# Elastic constant C11, density, elastic constant C44 and elastic constant C33 of crystals of space group R-3m

The table below lists the elastic constant C11, density, elastic constant C44 and elastic constant C33 of 16 crystals of space group R-3m, all of which I calculated with EAM in LAMMPS 22 Jul 2025.

| crystal | C11 (GPa) | density (g/cm³) | C44 (GPa) | C33 (GPa) |
|---|---|---|---|---|
| Ta7Cu6 | 209.2 | 14.1 | 13 | 201.8 |
| Ag4Au | 168.1 | 12.3 | 26 | 167.7 |
| Al2Cu5Pt | 173.9 | 9.1 | 26 | 194.9 |
| FeCu | 216.4 | 8.4 | 31 | 242.8 |
| Ni3Au2 | 192.2 | 13.8 | 38 | 199.5 |
| Cu6Pt | 210.4 | 11.3 | 38 | 238.9 |
| Fe2Ni2Pt | 263.3 | 12.0 | 43 | 278.3 |
| Fe3Pd2 | 250.3 | 9.7 | 44 | 258.6 |
| Co3Ag2 | 229.5 | 9.5 | 44 | 230.2 |
| CoNi3Pd4 | 249.8 | 10.4 | 48 | 271.6 |
| Zr2FePd3 | 304.9 | 9.2 | 51 | 267.5 |
| Co3Cu | 267.4 | 8.8 | 51 | 283.2 |
| FeCoNi2 | 283.6 | 8.7 | 54 | 305.0 |
| Ti3Mo2 | 257.3 | 6.6 | 55 | 268.0 |
| Fe4Ni | 285.5 | 8.0 | 58 | 312.6 |
| Fe2Ni5 | 286.0 | 8.8 | 76 | 442.9 |

Of the crystals listed, Ta7Cu6 has the highest density, 14.1 g/cm³, and Ti3Mo2 the lowest, 6.6 g/cm³. A higher density mostly goes with a lower elastic constant C44 in this table. The tendency does not hold for CoNi3Pd4 and FeCu: with 10.4 g/cm³ the density of CoNi3Pd4 is higher than the 8.4 g/cm³ of FeCu, while the elastic constant C44 of CoNi3Pd4, 48 GPa, is higher than that of FeCu, 31 GPa.